Using VASP 6.6.1 with PBEsol, the minimum direct gap, electron affinity and ionisation energy were computed for 7 films that contain strontium. The table below summarises the results. These calculations were based on structures that had earlier been relaxed with PBE.

\begin{tabular}{lrrrrr}
\hline
crystal & crystal structure & film & minimum direct gap (eV) & electron affinity (eV) & ionisation energy (eV) \\
\hline
Sr2MgB2O6(100) & C2/m & 8.0 Å & 3.31 & 1.123 & 4.43 \\
BaSrO2(11-20) & – & 8 Å, Ba at the surface & 1.87 & 1.177 & 2.99 \\
BaSr2PbO4(11-20) & – & 8 Å, Pb at the surface & 2.88 & 1.400 & 4.02 \\
NaSrP(10-10) & P-62m & 20.0 Å & 0.61 & 2.087 & 2.70 \\
SrHfO3(100) & I4/mcm & 11.6 Å & 3.79 & 2.229 & 6.01 \\
SrH2(111) & fluorite & 10.2 Å & 2.77 & 2.690 & 4.10 \\
Sr2RuMoO6(100) & I4/m & 11.2 Å & 0.18 & 3.930 & 4.08 \\
\hline
\end{tabular}

Of the crystals in the table, SrHfO3(100) had the largest minimum direct gap, at 3.79 eV, and Sr2RuMoO6(100) the smallest, at 0.18 eV. The table showed a tendency for the minimum direct gap to be larger in crystals where the ionisation energy was higher. One exception was Sr2RuMoO6(100), whose ionisation energy of 4.08 eV was higher than the 2.99 eV of BaSrO2(11-20), while its minimum direct gap, 0.18 eV, was smaller than that of BaSrO2(11-20), 1.87 eV. For BaSr2PbO4(11-20) and Sr2RuMoO6(100), the ionisation energy was close (4.02 eV and 4.08 eV), whereas the minimum direct gap was not: 2.88 eV for BaSr2PbO4(11-20) and 0.18 eV for Sr2RuMoO6(100).